Crystals of space group Imma: longitudinal speed of sound, volume per atom and transverse speed of sound

So far, 9 crystals of space group Imma have been calculated with PBEsol in VASP 6.6.1, and their longitudinal speed of sound, volume per atom and transverse speed of sound are listed in the table.

```
crystal    longitudinal speed of sound (km/s)  volume per atom (Å³)  transverse speed of sound (km/s)
WSnTe4                                    2.4                 31.01                              1.40
K2Mg2SbAs                                 3.9                 29.02                              2.30
HfSnS4                                    3.8                 22.77                              2.24
Li2HSeCl                                  2.9                 19.53                              1.27
BaPbO3                                    4.5                 15.81                              2.20
LaGaO3                                    6.1                 11.71                              3.14
Si2PbN4                                   7.6                 10.51                              4.47
MgZnGeO4                                  7.4                 10.23                              4.00
YAlO3                                     7.9                 10.07                              4.39
```

In general, the transverse speed of sound is higher where the longitudinal speed of sound is higher, with some exceptions. The trend does not hold for Li2HSeCl and WSnTe4. Although Li2HSeCl has the higher longitudinal speed of sound (2.9 km/s against 2.4 km/s), its transverse speed of sound is lower: 1.27 km/s against 1.40 km/s. At 4.47 km/s, the transverse speed of sound of Si2PbN4 is the highest in the set, while Li2HSeCl comes lowest with 1.27 km/s.